## Crystals of space group R3m that contain nitrogen: bulk modulus, Debye temperature and elastic constant C11

The table lists bulk modulus, Debye temperature and elastic constant C11 for 10 crystals of space group R3m that contain nitrogen, calculated with PET-MAD-S 1.6 in UPET 0.3.1.

| crystal | bulk modulus (GPa) | elastic Debye temperature (K) | C11 (GPa) |
|---|---|---|---|
| Al4P3N | 97 | 573 | 158.7 |
| YAlGa2N4 | 223 | 641 | 413.4 |
| ZrTi2Nb2N5 | 240 | 582 | 356.4 |
| TiMoCN | 277 | 660 | 425.4 |
| ZrHf4CN4 | 220 | 494 | 401.1 |
| In5As4N | 62 | 236 | 95.0 |
| Hf4TiC2N3 | 224 | 533 | 429.7 |
| MgSnN2 | 125 | 490 | 240.9 |
| CdGeN2 | 127 | 393 | 183.8 |
| ZrHf2Ti2N5 | 233 | 576 | 401.2 |

TiMoCN has the highest Debye temperature in the table, 660 K. The lowest Debye temperature, 236 K, belongs to In5As4N. In most cases, the Debye temperature increases as the bulk modulus does.

One exception is ZrHf4CN4 compared with Al4P3N: its bulk modulus is higher (220 GPa against 97 GPa), but its Debye temperature is lower (494 K against 573 K). Separating the 4 crystals that contain titanium gives a mean Debye temperature of 588 K for them and 471 K for the rest.

Some of these crystals exist only on paper, and calculations of this kind cannot show which of them can be made.